Computed band gaps for crystals that contain oxygen

Using vdW-DF-cx in SIESTA, band gaps were calculated for 9 crystals that contain oxygen, and the table gives the results. All structures come from an earlier relaxation with PBEsol, a different method. Unlike the other columns, the mean atomic mass comes from the formula, not from the calculations.

```
crystal        structure  band gap (eV)  mean atomic mass (u)
SiO2            P4_12_12           5.71                  20.0
SiGeO4               I-4           4.83                  27.5
LaAlSi2O7             C2           4.66                  30.4
MgZnO2              C2/m           2.33                  30.4
Ba2SrCaTi4O12     I4/mmm           1.81                  39.3
ZrHfSn2O6         P4/mmm           1.75                  60.3
Hf2SiGeO8           Immm           1.51                  48.8
TiRu2BiO6             R3           0.00                  55.5
Sr2ZrNbO6         P4/mmm           0.00                  45.5
```

A mean band gap of 4.18 eV belongs to the 4 crystals that contain silicon. For the remaining crystals it is 1.18 eV. On the whole, the crystals with a larger band gap are those with a lower mean atomic mass, with some exceptions. ZrHfSn2O6 runs against this: its band gap is larger than that of Sr2ZrNbO6 (1.75 eV against 0.00 eV), yet its mean atomic mass, 60.3 u, is higher than the 45.5 u of Sr2ZrNbO6.